The table below summarises the elastic constant C11, bulk modulus and longitudinal speed of sound of 18 crystals of space group R3m. All values were obtained from LDA calculations performed in CP2K 2026.2.

| crystal | C11 (GPa) | bulk modulus (GPa) | longitudinal speed of sound (km/s) |
|---|---|---|---|
| Hg2TeSe | 74.4 | 50.65 | 2.920 |
| Cd2TeSe | 74.4 | 49.62 | 3.454 |
| Cd2TeS | 78.1 | 52.11 | 3.634 |
| ZnHgSeS | 93.0 | 65.89 | 3.730 |
| AlIn3Sb3P | 93.6 | 53.23 | 4.070 |
| BiPTe2S | 100.1 | 42.06 | 3.364 |
| Zn2TeSe | 105.2 | 61.67 | 4.172 |
| SnPbSeS | 106.9 | 61.46 | 3.889 |
| Al4Sb3As | 110.2 | 59.59 | 4.977 |
| Ge4TeSe3 | 115.0 | 49.65 | 3.959 |
| Si5Ge3Sn2 | 116.0 | 71.60 | 5.216 |
| AlGaSbAs | 122.4 | 64.13 | 4.864 |
| InBP2 | 125.1 | 90.53 | 5.806 |
| Al2AsP | 151.2 | 81.19 | 6.735 |
| Al7AsP6 | 160.4 | 86.54 | 7.587 |
| AlBAs2 | 174.5 | 93.06 | 6.369 |
| AlBP2 | 205.2 | 110.69 | 8.912 |
| GaBN2 | 404.5 | 255.16 | 9.121 |

Values of the longitudinal speed of sound range from 2.920 km/s for Hg2TeSe to 9.121 km/s for GaBN2. A higher longitudinal speed of sound is, for the most part, accompanied by a higher elastic constant C11. One exception is Cd2TeS relative to BiPTe2S. The longitudinal speed of sound is 3.634 km/s for Cd2TeS and 3.364 km/s for BiPTe2S, but the elastic constant C11 of Cd2TeS, 78.1 GPa, is lower than the 100.1 GPa of BiPTe2S.